Computed mean nearest-neighbour distance, density and formation energy for a set of crystals of space group Cmce

Using MACE with MACE-MPA-0, I calculated the mean nearest-neighbour distance, density and formation energy of 10 crystals of space group Cmce, and these are the values. The mean atomic mass is taken from the formula and is not an output of the calculations.

```
crystal     mean atomic mass (u)  mean nearest-neighbour distance (Å)  density (g/cm³)  formation energy (eV/atom)
SiO2                       20.03                                1.617              1.9                     -2.9736
Ca2RhO4                    35.29                                2.094              4.6                     -2.1572
Na2LiGaAs2                 45.41                                2.741              3.5                     -0.5635
Ca2TaO4                    46.44                                2.104              5.6                     -2.9741
Sr2SnO4                    51.14                                2.181              5.5                     -2.5395
LaSeO                      77.96                                2.410              6.2                     -2.7180
Ag2Se                      98.24                                2.727              7.6                     -0.0434
PtGe2                     113.45                                2.596             10.5                     -0.2997
LaSb2                     127.48                                3.087              6.8                     -0.8756
LaBi2                     185.62                                3.234              9.2                     -0.7400
```

At the top of the range in formation energy is Ag2Se with -0.0434 eV/atom, at the bottom Ca2TaO4 with -2.9741 eV/atom. In general, where the mean nearest-neighbour distance is larger, the formation energy tends to be higher too. LaSb2 and PtGe2 go against this. LaSb2 has the larger mean nearest-neighbour distance of the two (3.087 Å against 2.596 Å), but its formation energy of -0.8756 eV/atom is lower than the -0.2997 eV/atom of PtGe2. LaBi2 likewise does not follow the tendency when compared with Ag2Se. Its mean nearest-neighbour distance is larger (3.234 Å versus 2.727 Å), but its formation energy is lower (-0.7400 eV/atom versus -0.0434 eV/atom). Taking the 5 crystals that contain oxygen separately, I get a mean formation energy of -2.6725 eV/atom. The other crystals average -0.5044 eV/atom.